### Properties of crystals that contain arsenic: density and volume per atom

For 6 crystals that contain arsenic, the density and volume per atom were computed with PBE using VASP, and the results are given in the table. The chemical formula fixes the mean atomic mass, so this quantity requires no calculation.

| crystal | structure | density (g/cm³) | volume per atom (Å³) | mean atomic mass (u) |
|---|---|---|---|---|
| BiAs | P3m1 | 7.375 | 32.0 | 142 |
| TlAs2 | P4/nmm | 6.940 | 28.2 | 118 |
| In3SbAs2 | P4/nmm | 6.514 | 26.2 | 103 |
| SiAs5 | F-43m | 5.570 | 20.0 | 67 |
| In3SbAs2 | P6_3mc | 5.345 | 31.9 | 103 |
| CsAs2 | P4/nmm | 5.018 | 31.2 | 94 |

There is a general tendency for the density to be higher when the mean atomic mass is higher. Against this tendency, the density of In3SbAs2 (P6_3mc) is lower than that of SiAs5, 5.345 g/cm³ as opposed to 5.570 g/cm³, even though In3SbAs2 (P6_3mc) has the higher mean atomic mass of the two (103 u as opposed to 67 u).

Volume per atom explains why In3SbAs2 (P6_3mc) is less dense than SiAs5 even with heavier atoms. The values are 31.9 Å³ for In3SbAs2 (P6_3mc) and 20.0 Å³ for SiAs5. The highest density belongs to BiAs (7.375 g/cm³), the lowest to CsAs2 (5.018 g/cm³).